# Films that contain indium: minimum direct gap, ionisation energy and electron affinity

The table below lists the minimum direct gap, ionisation energy and electron affinity of 11 films that contain indium, calculated with PBEsol in Quantum ESPRESSO.

```
crystal           crystal structure    film  minimum direct gap (eV)  ionisation energy (eV)  electron affinity (eV)
Al2In3P5(100)                 I-4m2   6.1 Å                      0.7                   5.252                     4.9
GaInN2(010)                      Cm   5.0 Å                      0.6                   5.386                     4.7
GaIn2AsP2(11-20)               P3m1   6.2 Å                      0.7                   5.169                     4.7
Al2In2AsN3(010)                  Cm   5.3 Å                      0.6                   5.098                     4.6
AlInP2(11-20)                   R3m  10.0 Å                      1.4                   5.472                     4.5
Ga4InP5(010)                     Cm   7.8 Å                      1.4                   5.337                     4.2
GaInAsP(010)                     Pm  18.3 Å                      0.9                   5.011                     4.1
InAuSe2(11-20)                  R3m   4.3 Å                      1.8                   5.619                     3.8
Ga3In2As5(11-20)                R3m   4.1 Å                      1.7                   5.215                     3.7
AlIn4As5(11-20)                 R3m   4.2 Å                      1.7                   5.235                     3.7
In2SbP(11-20)                   R3m   4.4 Å                      1.6                   5.089                     3.6
```

A larger minimum direct gap mostly went together with a smaller electron affinity. Against the tendency, InAuSe2(11-20) shows a larger minimum direct gap than In2SbP(11-20) (1.8 eV vs. 1.6 eV), while its electron affinity is larger (3.8 eV vs. 3.6 eV). The tendency likewise did not hold for Al2In3P5(100) and Al2In2AsN3(010). The minimum direct gap of Al2In3P5(100) was larger at 0.7 eV, compared with 0.6 eV for Al2In2AsN3(010), while its electron affinity was larger, at 4.9 eV compared with 4.6 eV.